With PBEsol in ABINIT 10.8.3, the density, effective electron mass and volume per atom were calculated for 8 crystals that contain aluminium. The results are listed in the table. The mean atomic mass is not a result of the calculations. It follows from the formula.

```
crystal           density (g/cm³)  mean atomic mass (u)  electron mass (mₑ)  volume per atom (Å³)
Al2MoO6 (P-31m)               4.9                    27               1.666                  9.28
AlCuO2 (R-3m)                 5.1                    31               0.682                  9.95
LuAlGa2O6 (R3)                7.1                    44               0.323                 10.29
LaLuAl2O6 (Imm2)              7.4                    46               0.873                 10.37
AlBPN (Pmc2_1)                3.0                    21               0.528                 11.51
AlGa3H12 (R-3m)               2.1                    16               0.313                 12.08
AlGaHgS4 (I-4)                4.5                    61               0.205                 22.20
Al3GaInAs5 (Cm)               4.5                    64               0.069                 23.80
```

At the top of the range in effective electron mass stands Al2MoO6, with 1.666 mₑ. At the bottom stands Al3GaInAs5, with 0.069 mₑ. Crystals with a larger effective electron mass mostly have a smaller volume per atom. This is a tendency, not a strict rule. LaLuAl2O6 is an exception. Its effective electron mass is larger than that of AlCuO2 (0.873 mₑ against 0.682 mₑ). Yet its volume per atom, 10.37 Å³, is larger than that of AlCuO2, 9.95 Å³. Of these crystals, 4 contain gallium. Their mean effective electron mass is 0.228 mₑ. For the others, it is 0.937 mₑ.